The table lists the calculated minimum direct gap, density and mean nearest-neighbour distance of 13 crystals of space group R-3m. All values were obtained with r2SCAN+D3(BJ) in GPAW.

| crystal | minimum direct gap (eV) | density (g/cm³) | mean nearest-neighbour distance (Å) |
|---|---|---|---|
| LiHF2 | 9.32 | 2.3 | 1.35 |
| NaHF2 | 7.95 | 2.2 | 1.42 |
| LiAlO2 | 7.61 | 3.4 | 1.96 |
| SiP | 2.27 | 2.4 | 2.26 |
| TiS2 | 0.61 | 3.0 | 2.42 |
| GaSe | 1.31 | 5.0 | 2.44 |
| MgCl2 | 6.45 | 2.4 | 2.50 |
| ZnBr2 | 3.85 | 5.0 | 2.61 |
| HfSe2 | 1.75 | 7.2 | 2.67 |
| In2Se3 | 0.69 | 6.1 | 2.70 |
| SnSe2 | 0.82 | 5.8 | 2.71 |
| Bi2Se3 | 0.59 | 7.5 | 2.90 |
| Bi2Te3 | 0.65 | 7.7 | 3.10 |

The highest density in the table is found for Bi2Te3, at 7.7 g/cm³, and the lowest for NaHF2, at 2.2 g/cm³. Where the mean nearest-neighbour distance is larger, the density is mostly higher too. An exception to this trend is MgCl2: its mean nearest-neighbour distance is larger than that of LiAlO2 (2.50 Å vs 1.96 Å), yet its density is lower (2.4 g/cm³ vs 3.4 g/cm³). An additional case in which the trend is not obeyed is given by SnSe2 and HfSe2. Of the two, the larger mean nearest-neighbour distance is found for SnSe2, at 2.71 Å versus 2.67 Å, while the density of SnSe2 is lower, at 5.8 g/cm³ versus 7.2 g/cm³.